# Mean nearest-neighbour distance, density and formation energy across crystals of space group R-3m

We collect here the mean nearest-neighbour distance, density and formation energy of 7 crystals of space group R-3m. PBEsol calculations in VASP provide every value.

```
crystal     mean nearest-neighbour distance (Å)  density (g/cm³)  formation energy (eV/atom)
Y4AlN5                                    2.342            5.736                       -1.66
Cu3AgRu4                                  2.630           11.092                        0.39
BiSb3                                     2.943            7.617                        0.01
In4Se3                                    2.870            6.500                       -0.38
Zn4CdAu2Pt                                2.635           12.950                       -0.23
Al3Pt                                     2.636            7.353                       -0.41
Sc4ZnGa2Ru                                2.793            5.782                       -0.59
```

Across the table, the formation energy and the mean nearest-neighbour distance appear unrelated. Y4AlN5 has the smallest mean nearest-neighbour distance of the set and BiSb3 the largest, with 2.342 Å and 2.943 Å.